Results for crystals of 5 elements: bulk modulus and Young's modulus

The table lists bulk modulus and Young's modulus for 14 crystals of 5 elements. We compute all values with PET-MAD-S 1.6 in UPET 0.3.1.

| crystal | bulk modulus (GPa) | Young's modulus (GPa) |
|---|---|---|
| Ta2WMoCN (Pm) | 272.0 | 252.32 |
| Ti2Al2RhIrRu2 (I4mm) | 189.9 | 274.64 |
| La2Al3Ga3Pd3Pt (P3m1) | 99.3 | 136.54 |
| AlGaIn2B2As6 (Cm) | 75.2 | 115.74 |
| Al6GaInAs2P6 (Cm) | 74.0 | 107.43 |
| Ga6SbAs3PN (Cm) | 71.6 | 105.04 |
| Al3Ga2InAs3P3 (Cm) | 69.8 | 101.29 |
| Mg4Zn2CdHgS8 (Cm) | 61.8 | 57.63 |
| Al2In4SbAs3P2 (P1) | 60.2 | 77.40 |
| LuSbPNF2 (Pm) | 60.0 | 49.00 |
| BaSr2CdSiGe4 (Cm) | 45.3 | 65.38 |
| TiWMoSnS8 (P-1) | 44.4 | 72.61 |
| Ba2MgInSiGe (Cm) | 38.9 | 68.96 |
| Na8Tl2Br2ClF7 (Pm) | 25.5 | 38.32 |

For the Young's modulus, Ti2Al2RhIrRu2 leads the table with 274.64 GPa, and Na8Tl2Br2ClF7 comes last with 38.32 GPa. The table shows the bulk modulus mostly following the Young's modulus: higher Young's modulus, higher bulk modulus.

TiWMoSnS8 and Mg4Zn2CdHgS8 do not fit the tendency. With the higher Young's modulus (72.61 GPa against 57.63 GPa), TiWMoSnS8 still has the lower bulk modulus (44.4 GPa against 61.8 GPa). Likewise, the comparison of Ba2MgInSiGe with LuSbPNF2 runs against the tendency. Ba2MgInSiGe has the higher Young's modulus, 68.96 GPa compared with 49.00 GPa, but its bulk modulus of 38.9 GPa is lower than the 60.0 GPa we compute for LuSbPNF2.